Calculated c-axis phonon-limited resistivity at 300 K and Fermi velocity of elemental crystals

The table below lists the c-axis phonon-limited resistivity at 300 K and Fermi velocity of 8 elemental crystals, all calculated with PBEsol in ABINIT.

```
crystal      c-axis phonon-limited resistivity at 300 K (μΩ cm)  mean Fermi velocity (×10⁵ m/s)
Rh (hcp)                                                      6                           4.152
Re (hcp)                                                      9                           5.558
K (hcp)                                                       6                           7.900
Hf (P6/mmm)                                                  36                           3.639
Au (I4/mmm)                                                   2                          13.412
Os (hcp)                                                      5                           7.992
Au (hcp)                                                      3                          12.883
Ca (hcp)                                                      8                           3.250
```

Crystals with a higher Fermi velocity mostly show a lower c-axis phonon-limited resistivity at 300 K, even if a few do not follow this pattern. The tendency breaks down for Re and Rh: Re has the higher Fermi velocity of the two (5.558 ×10⁵ m/s against 4.152 ×10⁵ m/s), yet its c-axis phonon-limited resistivity at 300 K (9 μΩ cm) is higher than that of Rh (6 μΩ cm). The c-axis phonon-limited resistivity at 300 K is highest for Hf (36 μΩ cm) and lowest for Au (I4/mmm) (2 μΩ cm).